**Density of states near the Fermi level and net spin moment per atom of crystals of space group P4mm**

In the table, 9 crystals of space group P4mm are given with their density of states near the Fermi level and net spin moment per atom, which were obtained from LDA calculations in FLEUR. The calculations were done on structures that had previously been relaxed with PBEsol.

```
crystal     DOS within 0.2 eV of the Fermi level (states/eV per atom)  net moment per atom (μB)
MnFeCo3Pt3                                                        1.3                      1.26
Fe3NiPtIr                                                         1.4                      1.58
MnFeCo3Ni3                                                        1.4                      1.12
CrInFeCu                                                          1.2                      1.13
Al3CoNiRh                                                         0.5                      0.04
CrFeNiCu                                                          1.0                      0.60
Co3Cu3Pt2                                                         0.9                      0.68
Fe3CoNiPt                                                         1.1                      1.80
Co3Pd3Sb2                                                         0.8                      0.17
```

For Fe3CoNiPt, a net spin moment per atom of 1.80 μB is calculated, which is the largest in the table. The smallest net spin moment per atom is that of Al3CoNiRh, 0.04 μB. A tendency can be seen for the density of states near the Fermi level to be higher in crystals whose net spin moment per atom is larger. Fe3CoNiPt and MnFeCo3Ni3 go against this. Although the net spin moment per atom of Fe3CoNiPt (1.80 μB) is larger than that of MnFeCo3Ni3 (1.12 μB), a lower density of states near the Fermi level is obtained for Fe3CoNiPt: 1.1 states/eV per atom against 1.4 states/eV per atom.